Crystals of space group Pm-3m that contain boron: formation energy and lattice parameter a

The workflow computed formation energy and lattice parameter a for 6 crystals of space group Pm-3m that contain boron. It used SevenNet-l3i5 as the method and SevenNet as the program. The results are collected in the following table. The column for mean atomic mass does not come from the calculations. It is derived from the formula of each crystal.

\begin{tabular}{lrrr}
\hline
crystal & mean atomic mass (u) & formation energy (eV/atom) & a (Å) \\
\hline
CeIr3B & 145.52 & -0.588 & 4.2833 \\
CeRh3B & 91.93 & -0.772 & 4.2438 \\
LaB6 & 29.11 & -0.570 & 4.1555 \\
YB6 & 21.97 & -0.407 & 4.1014 \\
LuB6 & 34.26 & -0.324 & 4.0750 \\
MgNi3B & 42.24 & -0.283 & 3.8533 \\
\hline
\end{tabular}

Sorting by lattice parameter a gives a rough picture of the formation energy. Crystals with a larger lattice parameter a mostly have a lower formation energy. The tendency does not hold for every pair. For CeIr3B, the lattice parameter a is larger than for CeRh3B (4.2833 Å and 4.2438 Å), but the formation energy is higher (−0.588 eV/atom and −0.772 eV/atom). The lattice parameter a is largest for CeIr3B (4.2833 Å) and smallest for MgNi3B (3.8533 Å).